Log entry: elastic constant C12 and basal-plane phonon-limited resistivity at 300 K of crystals of space group I4/mmm

The table holds 11 crystals of space group I4/mmm with their elastic constant C12 and basal-plane phonon-limited resistivity at 300 K, all calculated with PBEsol using the unnamed plane-wave code.

| crystal | C12 (GPa) | basal-plane phonon-limited resistivity at 300 K (μΩ cm) |
|---|---|---|
| ZrTi2N3 | 212 | 22 |
| TiW2 | 164 | 10 |
| Zr2HfCN2 | 183 | 12 |
| Al4Pt | 94 | 7 |
| ZrAu2 | 176 | 52 |
| NiCu2Pt | 198 | 7 |
| Nb4CN2 | 110 | 32 |
| Ta2NbC3 | 259 | 14 |
| Ta2CuRu | 237 | 26 |
| BaMg4 | 27 | 23 |
| Ta3Nb2 | 158 | 15 |

Mean basal-plane phonon-limited resistivity at 300 K: 29 μΩ cm over the 3 crystals that contain zirconium, 17 μΩ cm over all others. There is no clear trend linking the elastic constant C12 to the basal-plane phonon-limited resistivity at 300 K across these rows.